## Crystals with the antifluorite structure: computed lattice parameter a and density

The lattice parameter a and density of 15 crystals with the antifluorite structure, calculated at the LDA level with VASP, are listed in the table.

```
crystal	a (Å)	density (g/cm³)
K2S	7.20	2.0
Be2C	4.27	2.6
Ca2C	6.13	2.7
Li2Se	5.85	3.1
Mg2Sn	6.65	3.8
Al2Cu	5.68	4.3
Sr2C	6.53	4.5
K2Pt	7.29	4.7
Al2Pd	5.84	5.3
Li2Hg	6.22	5.9
Sr2Pt	7.18	6.7
Zn2C	5.08	7.2
Al2Pt	5.86	8.2
In2Au	6.47	10.5
Ta2Ru	6.06	13.8
```

Among the crystals listed, K2Pt exhibits the largest lattice parameter a, at 7.29 Å, while Be2C exhibits the smallest, at 4.27 Å. The densities are not ordered in any evident manner by the lattice parameters a. A close match in lattice parameter a between Sr2C (6.53 Å) and In2Au (6.47 Å) is not reflected in the density, which amounts to 4.5 g/cm³ and 10.5 g/cm³, respectively. For the 4 crystals that contain carbon, the lattice parameter a averages 5.50 Å, against 6.39 Å for all other entries.